For 9 crystals that contain zinc the table gives densities of states near the Fermi level. The numbers were calculated with TPSS, run in VASP. Before these calculations, the structures had been relaxed with PBE. The mean atomic mass is not a calculated result. It follows directly from the formula.

```
crystal      structure  DOS within 0.2 eV of the Fermi level (states/eV per atom)  mean atomic mass (u)
ZnFe6Sn           P2/m                                                      0.675                    65
ZnPtSe2          P-3m1                                                      0.518                   105
ZnCdTe2           R-3m                                                      0.442                   108
ZnAl2GeC          P3m1                                                      0.425                    41
MgZn2Cd2Te5       C2/m                                                      0.359                   102
ZnAu4             R-3m                                                      0.296                   171
Zn2Be             Amm2                                                      0.200                    47
ZnPbTe2           R-3m                                                      0.142                   132
ZnSn3S4           R-3m                                                      0.039                    69
```

In this table, mean atomic mass and density of states near the Fermi level show no clear relation. The density of states near the Fermi level spans from ZnSn3S4, at 0.039 states/eV per atom, to ZnFe6Sn, at 0.675 states/eV per atom.